A look at ionisation energy, band gap and electron affinity in films that contain aluminium

Here are 13 films that contain aluminium, each with its ionisation energy, band gap and electron affinity. The numbers come from calculations with LDA, run in SIESTA 5.4.2. A separate method, r2SCAN, was used to relax the structures first.

| crystal | crystal structure | film | ionisation energy (eV) | band gap (eV) | electron affinity (eV) |
|---|---|---|---|---|---|
| ScAlN2(010) | Pna2_1 | 10.3 Å | 4.71 | 2.7 | 2.0 |
| Al2Ga3Sb4As(100) | Imm2 | 4.3 Å | 5.02 | 0.9 | 4.2 |
| Al2GaInN4(100) | I-4 | 6.8 Å | 5.07 | 0.3 | 4.8 |
| AlGa2SbAs2(11-20) | P3m1 | 6.2 Å | 5.13 | 0.3 | 4.9 |
| AlGaSbAs(11-20) | P3m1 | 4.2 Å | 5.39 | 1.6 | 3.8 |
| Al2PN(11-20) | P3m1 | 5.2 Å | 5.41 | 1.3 | 4.1 |
| Al3GaInP5(11-20) | R3m | 7.8 Å | 5.56 | 1.3 | 4.2 |
| AlGaPN(11-20) | P3m1 | 3.5 Å | 5.67 | 2.4 | 3.3 |
| Li3AlGa2Se3S3(010) | Cm | 11.0 Å | 5.79 | 2.0 | 3.7 |
| AlGa4InN6(010) | Cm | 14.7 Å | 6.25 | 1.8 | 4.4 |
| YAlO3(11-20) | R-3c | 5.3 Å | 6.53 | 4.1 | 2.5 |
| Al2O3(11-20) | R3m | 7.5 Å | 7.03 | 3.2 | 3.8 |
| TaAlO4(100) | C2/m | 17.4 Å | 7.78 | 3.6 | 4.2 |

AlGa2SbAs2(11-20) has the largest electron affinity in the table. The smallest belongs to ScAlN2(010). There is a clear tendency here. The band gap is usually smaller when the electron affinity is larger. TaAlO4(100) and Li3AlGa2Se3S3(010) break the pattern. The electron affinity of TaAlO4(100), 4.2 eV, is larger than the 3.7 eV of Li3AlGa2Se3S3(010). Even so, its band gap is larger: 3.6 eV against 2.0 eV. Crystals that contain gallium number 8 here. They have a mean electron affinity of 4.2 eV, while the others have one of 3.3 eV.